Below you will find 9 crystals of two elements, together with their band gaps. These numbers were calculated using GPAW and rSCAN. Before these calculations, the crystal structures were relaxed with a different method, HSE06. The mean atomic mass in the table is not a result of the calculations. It follows directly from the chemical formula.

| crystal | band gap (eV) | mean atomic mass (u) |
|---|---|---|
| ZnTe (P6_422) | 0.917 | 96 |
| LaAs2 (P2_1/c) | 0.319 | 96 |
| GaSb (zinc blende) | 0.404 | 96 |
| SrS3 (Aea2) | 1.351 | 46 |
| GaN (zinc blende) | 2.347 | 42 |
| ZrO2 (P4_2/nmc) | 4.582 | 41 |
| ZnO (wurtzite) | 1.224 | 41 |
| GeO2 (rutile) | 2.445 | 35 |
| BN (zinc blende) | 5.035 | 12 |

Of the crystals in the table, BN has the largest band gap, at 5.035 eV, and LaAs2 has the smallest, at 0.319 eV. Broadly speaking, where the mean atomic mass is higher, the band gap is smaller. Compared with ZnO, GaN has the higher mean atomic mass (42 u against 41 u), yet its band gap of 2.347 eV is larger than the 1.224 eV of ZnO.